### Summary of change in volume per atom, substitution energy and density of states near the Fermi level across point defects in crystals that contain carbon

Calculated change in volume per atom, substitution energy and density of states near the Fermi level for 8 point defects in crystals that contain carbon are tabulated here. Method: r2SCAN, program: GPAW.

```
crystal  crystal structure                      defect  change in volume (%)  substitution energy (eV)  DOS within 0.4 eV of the Fermi level (states/eV per atom)
WSiC2                 P3m1   P-doped, cell of 32 atoms                 3.043                     0.832                                                       0.29
GeC              rock salt   N-doped, cell of 32 atoms                -0.485                    -1.963                                                       0.29
TaVC                 P-3m1  Mo-doped, cell of 24 atoms                 0.721                     0.337                                                       0.40
Ge4SnC                P3m1  Ga-doped, cell of 24 atoms                -2.653                    -0.776                                                       0.14
Si4GeC3               Pmm2  Ga-doped, cell of 32 atoms                 0.344                    -0.724                                                       0.07
Si2Ge3C               P3m1  Ga-doped, cell of 24 atoms                -0.004                     0.145                                                       0.12
NbSiC2              P6_3mc   P-doped, cell of 32 atoms                 2.965                    -0.156                                                       0.35
Ta3NbC4              P-6m2  Cl-doped, cell of 32 atoms                 3.687                     3.059                                                       0.36
```

As a rule, though not without exceptions, a crystal with a larger change in volume per atom also has a higher substitution energy. The comparison between N-doped GeC and Ga-doped Ge4SnC breaks the pattern. The change in volume per atom is -0.485 % for N-doped GeC and -2.653 % for Ga-doped Ge4SnC, but the substitution energy of N-doped GeC, -1.963 eV, is lower than the -0.776 eV found for Ga-doped Ge4SnC. Cl-doped Ta3NbC4 has the largest change in volume per atom (3.687 %), Ga-doped Ge4SnC the smallest (-2.653 %). Averaged over the 4 crystals that contain germanium, the change in volume per atom is -0.700 %, against 2.604 % for the remaining ones. The defect energies assume neutral defects and atoms exchanged with the pure elements.